# Calculated band gap, electron affinity and mean nearest-neighbour distance for films that contain oxygen

Here we collect 12 films that contain oxygen. For each, the band gap, electron affinity and mean nearest-neighbour distance were calculated with r2SCAN, using the unnamed plane-wave code.

| crystal | crystal structure | film | band gap (eV) | electron affinity (eV) | mean nearest-neighbour distance (Å) |
|---|---|---|---|---|---|
| SmClO(100) | P4/nmm | 3.9 Å | 0.97 | 5.56 | 2.4179 |
| La2O3(11-20) | P-3m1 | 5.9 Å | 2.81 | 1.00 | 2.3070 |
| PbO2(010) | – | 15 Å, O at the surface | 0.38 | 7.21 | 2.1221 |
| GaInO3(0001) | R-3 | 18.8 Å | 2.34 | 3.92 | 1.9814 |
| CrIn2TeO8(010) | Cmmm | 6.9 Å | 0.39 | 6.55 | 1.9554 |
| ZnSnO3(001) | C2/m | 5.9 Å | 2.49 | 5.36 | 1.9295 |
| Li2PdO2(010) | Immm | 7.6 Å | 1.33 | 2.88 | 1.9242 |
| MgZn3O4(010) | Cm | 4.9 Å | 2.30 | 3.59 | 1.8948 |
| CaMoO4(101) | I4_1/a | 9.5 Å | 4.10 | 2.28 | 1.8638 |
| CaO2(010) | C2/c | 8.9 Å | 2.59 | 1.05 | 1.7616 |
| Ba2CuP2O8(001) | C2/m | 19.8 Å | 1.33 | 4.12 | 1.7354 |
| V2O5(100) | Pmmn | 8.8 Å | 1.83 | 5.70 | 1.6781 |

Among these crystals, CaMoO4(101) has the largest band gap, at 4.10 eV, and PbO2(010) the smallest band gap, at 0.38 eV. Crystals with a larger band gap mostly have a smaller electron affinity, although this is a tendency rather than a strict rule. Not every pair follows this. Although ZnSnO3(001) has a larger band gap than Li2PdO2(010) (2.49 eV against 1.33 eV), its electron affinity is larger (5.36 eV against 2.88 eV).